**Computed values of mean nearest-neighbour distance and effective hole mass for crystals of space group I-4**

The following values of mean nearest-neighbour distance and effective hole mass were obtained from r2SCAN calculations in the unnamed plane-wave code for 8 crystals of space group I-4.

\begin{tabular}{lrr}
\hline
crystal & mean nearest-neighbour distance (Å) & hole mass (mₑ) \\
\hline
ZnAg2GeTe4 & 2.67 & 0.129 \\
LiGaSnS4 & 2.32 & 0.763 \\
ZnSiPbSe4 & 2.41 & 0.765 \\
GaInCdTe4 & 2.70 & 0.275 \\
LiIn2CuS4 & 2.37 & 0.595 \\
LaYV2O8 & 1.84 & 2.299 \\
MgCuAgSiSe4 & 2.39 & 0.429 \\
InAg2BS4 & 2.17 & 0.781 \\
\hline
\end{tabular}

On the whole, a larger effective hole mass goes together with a smaller mean nearest-neighbour distance in this table. One exception concerns ZnSiPbSe4 and LiIn2CuS4. The effective hole mass is larger for ZnSiPbSe4 (0.765 mₑ) than for LiIn2CuS4 (0.595 mₑ), while the mean nearest-neighbour distance of ZnSiPbSe4, at 2.41 Å, is larger than that of LiIn2CuS4, at 2.37 Å.